The values in the table are not measured but calculated: density of states near the Fermi level and Fermi velocity for 8 crystals of three elements, obtained with optB88-vdW in SIESTA. The crystal structures used here had been relaxed beforehand with PBE. Unlike the other columns, the mean atomic mass comes straight from the formula and not from the calculations.

| crystal | DOS within 0.2 eV of the Fermi level (states/eV per atom) | mean Fermi velocity (×10⁵ m/s) | mean atomic mass (u) |
|---|---|---|---|
| ZrTiN2 (R-3m) | 0.4 | 6.47 | 42 |
| VMoC2 (P4/mmm) | 0.6 | 5.20 | 43 |
| ZrMoN2 (R-3m) | 0.6 | 4.54 | 54 |
| TiCo2Ag (P-6m2) | 0.9 | 3.13 | 68 |
| NiAuSb2 (P-3m1) | 0.4 | 6.53 | 125 |
| NiPtTe2 (P-3m1) | 0.7 | 5.02 | 127 |
| YHf2Nb (Pmm2) | 1.0 | 2.63 | 135 |
| YHf2Ta (Pmm2) | 1.0 | 2.73 | 157 |

On the whole, the Fermi velocity decreases as the density of states near the Fermi level increases. Check NiPtTe2 and ZrMoN2 for yourself. NiPtTe2 has the higher density of states near the Fermi level (0.7 states/eV per atom, against 0.6 states/eV per atom for ZrMoN2), yet its Fermi velocity (5.02 ×10⁵ m/s) is higher than that of ZrMoN2 (4.54 ×10⁵ m/s).